We calculated the densities of states near the Fermi level of 16 crystals that contain zinc with LDA. The calculations used Elk 10.4.9. The table gives the results. All geometries had been optimized with PBEsol before this work. Unlike the other columns, the mean atomic mass needs no calculation. The formula gives it.

```
crystal     structure  DOS within 0.2 eV of the Fermi level (states/eV per atom)  mean atomic mass (u)
LaZn3Si2       P6/mmm                                                       0.45                    65
TiZn3      Cu3Au type                                                       0.77                    61
LiZn        CsCl type                                                       0.31                    36
Ta6ZnNi          Pm-3                                                       1.38                   151
HfZnAu2       Heusler                                                       0.41                   159
MgZnCu2       Heusler                                                       0.26                    54
ZnSiSb2        P4/mmm                                                       0.46                    84
ZrZnNi4         F-43m                                                       0.61                    65
ZrZnIr2       Heusler                                                       0.13                   135
Sc3ZnC          Pm-3m                                                       1.50                    42
LaZn3      Cu3Au type                                                       0.94                    84
Zn4GaRe         F-43m                                                       0.63                    86
GdZn2     cubic Laves                                                       0.67                    96
MgZnAg2       Heusler                                                       0.26                    76
ZnCdO2           R-3m                                                       0.01                    52
ZnPd3            Cmmm                                                       0.84                    96
```

Here, knowing the mean atomic mass says little about the density of states near the Fermi level. The density of states near the Fermi level is highest for Sc3ZnC, at 1.50 states/eV per atom, and lowest for ZnCdO2, at 0.01 states/eV per atom.